### Crystals of space group Pm that contain ruthenium, calculated lattice parameter b and lattice parameter c

Below are calculated values of the lattice parameter b and lattice parameter c for 10 crystals of space group Pm that contain ruthenium. The method throughout was PBE, run in Quantum ESPRESSO 7.5. Mean atomic masses are worked out from the formulae alone and are not part of the computed results.

```
crystal,mean atomic mass (u),b (Å),c (Å)
NiPdRu6Si4,73.7,4.010,7.444
CoNiRu6Si4,69.7,3.959,7.371
Al2RhRu,64.5,4.242,7.346
NiPtRu2Ge4,93.3,3.257,6.509
Al4NiPtRu2,70.5,2.888,6.485
Pt2Ru2Si3Ge,93.6,3.205,6.439
PtIrRu2Si4,87.7,3.077,6.438
PdPtRu2Si4,77.0,3.159,6.437
Ni2PtRuSi4,65.7,3.193,6.170
Ni3RuSi3Ge,54.3,3.109,6.088
```

For lattice parameter c, the extremes are NiPdRu6Si4 at 7.444 Å and Ni3RuSi3Ge at 6.088 Å, the former being the largest and the latter the smallest in the set. Where the lattice parameter c is larger, the lattice parameter b is mostly larger as well, though not in every case. Compare Al4NiPtRu2 and Ni2PtRuSi4. Although Al4NiPtRu2 has the larger lattice parameter c (6.485 Å, with 6.170 Å for Ni2PtRuSi4), its lattice parameter b is smaller, at 2.888 Å against 3.193 Å. The 6 crystals that contain platinum have a mean lattice parameter c of 6.413 Å, against 7.062 Å for the others.